**Calculated distance to the site's neighbours and substitution energy for point defects in crystals that contain silicon**

Calculated distance to the site's neighbours and substitution energy for 12 point defects in crystals that contain silicon are tabulated here. Method: PET-OMat-S, program: UPET 0.3.1.

| crystal | crystal structure | defect | mean distance to neighbours (Å) | substitution energy (eV) |
|---|---|---|---|---|
| SiGe2SnO8 | Imm2 | Al-doped, cell of 36 atoms | 1.9441 | -2.270 |
| Mg2Si | antifluorite | As-doped, cell of 24 atoms | 2.8272 | -0.815 |
| Si4GeC3 | P-43m | As-doped, cell of 32 atoms | 2.2417 | -0.772 |
| Si8GeSn | R3m | Ga-doped, cell of 40 atoms | 2.3886 | -0.401 |
| Si9GeC2 | Pm | Ga-doped, cell of 24 atoms | 2.1797 | -0.131 |
| Co3Si | P6_3/mmc | Fe-doped, cell of 24 atoms | 2.4830 | -0.034 |
| Si2Ge3Sn | I-4m2 | In-doped, cell of 30 atoms | 2.6148 | 0.246 |
| ThTc2Si2 | I4/mmm | Y-doped, +1.6% biaxial strain in the (001) plane, cell of 25 atoms | 3.2923 | 0.284 |
| SiGe | zinc blende | Sb-doped, cell of 32 atoms | 2.6027 | 0.736 |
| TiSi3C4 | P-4m2 | Sc-doped, cell of 32 atoms | 2.1633 | 1.043 |
| Fe3Si | Fm-3m | As-doped, cell of 32 atoms | 2.4330 | 1.046 |
| Y2Si2O7 | C2/m | Sb-doped, cell of 33 atoms | 1.9825 | 6.321 |

No clear link between the distance to the site's neighbours and the substitution energy is visible here. The substitution energy is highest for Sb-doped Y2Si2O7 and lowest for Al-doped SiGe2SnO8, at 6.321 eV and -2.270 eV. Al-doped SiGe2SnO8 (distance to the site's neighbours 1.9441 Å, substitution energy -2.270 eV) and Sb-doped Y2Si2O7 (distance to the site's neighbours 1.9825 Å, substitution energy 6.321 eV) match in distance to the site's neighbours but not in substitution energy.

All defects are taken as neutral. Energies refer to exchange of atoms with the pure elements.